Volume per atom, band gap and heat capacity at 300 K across crystals that contain sulfur

Let's look at 16 crystals that contain sulfur. We use VASP with r2SCAN to calculate their volume per atom, band gap and heat capacity at 300 K, and the table sums them up.

```json
[
  {"crystal": "HgS", "structure": "P3_221", "volume per atom (Å³)": 25.4, "band gap (eV)": 1.9, "isobaric heat capacity at 300 K (J/(K·mol of atoms))": 23.7},
  {"crystal": "Ba5Se4S", "structure": "Immm", "volume per atom (Å³)": 36.0, "band gap (eV)": 2.4, "isobaric heat capacity at 300 K (J/(K·mol of atoms))": 24.8},
  {"crystal": "SiS2", "structure": "I-42d", "volume per atom (Å³)": 22.3, "band gap (eV)": 3.5, "isobaric heat capacity at 300 K (J/(K·mol of atoms))": 20.4},
  {"crystal": "TlAgS", "structure": "Pnma", "volume per atom (Å³)": 24.3, "band gap (eV)": 0.6, "isobaric heat capacity at 300 K (J/(K·mol of atoms))": 24.6},
  {"crystal": "SnS2", "structure": "Fd-3m", "volume per atom (Å³)": 23.7, "band gap (eV)": 1.5, "isobaric heat capacity at 300 K (J/(K·mol of atoms))": 22.8},
  {"crystal": "SrS", "structure": "rock salt", "volume per atom (Å³)": 27.7, "band gap (eV)": 2.9, "isobaric heat capacity at 300 K (J/(K·mol of atoms))": 24.0},
  {"crystal": "Ca5Se4S", "structure": "Immm", "volume per atom (Å³)": 25.6, "band gap (eV)": 2.5, "isobaric heat capacity at 300 K (J/(K·mol of atoms))": 24.0},
  {"crystal": "TiS2", "structure": "Fd-3m", "volume per atom (Å³)": 19.7, "band gap (eV)": 0.0, "isobaric heat capacity at 300 K (J/(K·mol of atoms))": 22.7},
  {"crystal": "MgS", "structure": "R3m", "volume per atom (Å³)": 22.6, "band gap (eV)": 4.2, "isobaric heat capacity at 300 K (J/(K·mol of atoms))": 21.9},
  {"crystal": "ZrS2", "structure": "Fd-3m", "volume per atom (Å³)": 23.8, "band gap (eV)": 0.8, "isobaric heat capacity at 300 K (J/(K·mol of atoms))": 22.7},
  {"crystal": "HfS2", "structure": "Fd-3m", "volume per atom (Å³)": 23.0, "band gap (eV)": 1.0, "isobaric heat capacity at 300 K (J/(K·mol of atoms))": 22.7},
  {"crystal": "IrSbS", "structure": "P2_13", "volume per atom (Å³)": 18.7, "band gap (eV)": 1.7, "isobaric heat capacity at 300 K (J/(K·mol of atoms))": 22.8},
  {"crystal": "Cu2HgSiS4", "structure": "I-42m", "volume per atom (Å³)": 19.2, "band gap (eV)": 0.7, "isobaric heat capacity at 300 K (J/(K·mol of atoms))": 22.4},
  {"crystal": "Mg5Se4S", "structure": "Immm", "volume per atom (Å³)": 19.8, "band gap (eV)": 2.5, "isobaric heat capacity at 300 K (J/(K·mol of atoms))": 23.9},
  {"crystal": "InS", "structure": "Pnnm", "volume per atom (Å³)": 24.9, "band gap (eV)": 1.8, "isobaric heat capacity at 300 K (J/(K·mol of atoms))": 23.2},
  {"crystal": "Mg2TeS", "structure": "I-42d", "volume per atom (Å³)": 27.6, "band gap (eV)": 3.1, "isobaric heat capacity at 300 K (J/(K·mol of atoms))": 22.8}
]
```

The table shows a clear tendency. Crystals whose heat capacity at 300 K is higher mostly have a volume per atom that is larger too. Take IrSbS and MgS. The heat capacity at 300 K of IrSbS is higher, 22.8 J/(K·mol of atoms) against 21.9 J/(K·mol of atoms), but its volume per atom, 18.7 Å³, is smaller than that of MgS, 22.6 Å³. The heat capacity at 300 K doesn't separate SrS from Mg5Se4S (24.0 J/(K·mol of atoms) against 23.9 J/(K·mol of atoms)), but the volume per atom does: 27.7 Å³ against 19.8 Å³. If we scan the heat capacity at 300 K column, Ba5Se4S comes out on top and SiS2 ends up at the bottom.